This table collects Young's modulus, elastic constant C11 and density of states near the Fermi level for 6 crystals of space group I4/mmm that contain phosphorus, all obtained from PBEsol calculations in the unnamed code.

<table>
<tr><th>crystal</th><th>Young's modulus (GPa)</th><th>C11 (GPa)</th><th>DOS within 0.2 eV of the Fermi level (states/eV per atom)</th></tr>
<tr><td>GaNi7P2</td><td>218.7</td><td>311.01</td><td>0.53</td></tr>
<tr><td>Sc2PC2</td><td>270.0</td><td>268.43</td><td>0.29</td></tr>
<tr><td>YSc2InP4</td><td>128.3</td><td>200.17</td><td>0.15</td></tr>
<tr><td>Sr2Ti2P2OF2</td><td>124.2</td><td>199.46</td><td>0.42</td></tr>
<tr><td>SrVP2</td><td>104.2</td><td>117.61</td><td>0.57</td></tr>
<tr><td>CsCr2P2</td><td>62.3</td><td>77.87</td><td>0.58</td></tr>
</table>

The density of states near the Fermi level ranges from 0.15 states/eV per atom for YSc2InP4 to 0.58 states/eV per atom for CsCr2P2. Sorting by Young's modulus shows a tendency: a higher Young's modulus is usually paired with a lower density of states near the Fermi level. The tendency does not hold for GaNi7P2 and YSc2InP4. Although GaNi7P2 has the higher Young's modulus, 218.7 GPa against 128.3 GPa, its density of states near the Fermi level of 0.53 states/eV per atom is higher than the 0.15 states/eV per atom of YSc2InP4.